I calculated the density and mean nearest-neighbour distance for 9 crystals of three elements with MACE-MPA-0+D3(BJ), using MACE 0.3.16, and list the results below.

```
crystal          structure  density (g/cm³)  mean nearest-neighbour distance (Å)
TlPbI3    cubic perovskite              5.5                                3.359
YPtBi         half-Heusler             11.1                                2.881
Ga4Sb3As               R3m              5.5                                2.577
In3AsP2                 Cc              5.0                                2.571
ZrHfS4                  Pc              5.7                                2.502
Mo3Te2S4                Cm              6.4                                2.476
Mo2SeS3               Pmm2              5.6                                2.428
SrHfO3              P4/mbm              7.6                                2.186
AlB5N6                Amm2              2.4                                1.475
```

In this set, knowing the density of a crystal tells little about its mean nearest-neighbour distance. Although the density of TlPbI3 (5.5 g/cm³) is close to that of Mo2SeS3 (5.6 g/cm³), their values of mean nearest-neighbour distance, 3.359 Å and 2.428 Å, are well separated.